## The minimum direct gaps of crystals that contain hydrogen from calculation

Calculations with r2SCAN in VASP gave the minimum direct gaps for 14 crystals that contain hydrogen, which are tabulated below. The geometries were taken from an earlier relaxation with PBE. The column for mean atomic mass followed from the composition alone and did not depend on the calculations.

```
crystal          minimum direct gap (eV)  mean atomic mass (u)
H4NF (P6_3mc)                       6.79                  6.17
KBH4 (F-43m)                        6.80                  8.99
Na3PH6O7 (R3)                       5.36                 12.82
RbBH4 (F-43m)                       6.62                 16.72
NaTeH6O6F (R3)                      4.38                 18.11
Na3TaH6O7 (R3)                      5.26                 21.64
LiAgH2O2 (Pm)                       1.85                 24.80
GaHO2 (Pnnm)                        3.77                 25.68
GaHO2 (Pa-3)                        3.09                 25.68
K2HCl (P4/mbm)                      4.34                 28.66
CsPH2O4 (P2_1)                      5.79                 28.74
Rb3NaH4 (Pmmm)                      2.83                 35.43
CsSbH2O4 (P2_1)                     3.34                 40.09
Sr2H3I (P-3m1)                      3.20                 50.86
```

The calculations placed KBH4 at the top of the range in minimum direct gap, with 6.80 eV, and LiAgH2O2 at the bottom, with 1.85 eV. A higher mean atomic mass was, as a rule, accompanied by a smaller minimum direct gap.

The tendency did not hold for CsPH2O4 compared with LiAgH2O2: with a higher mean atomic mass (28.74 u against 24.80 u), CsPH2O4 had a larger minimum direct gap, 5.79 eV against 1.85 eV. CsSbH2O4 and GaHO2 (Pa-3) also departed from the trend. Although the mean atomic mass of CsSbH2O4 (40.09 u) was higher than that of GaHO2 (Pa-3) (25.68 u), the minimum direct gap of CsSbH2O4 was larger, at 3.34 eV compared with 3.09 eV.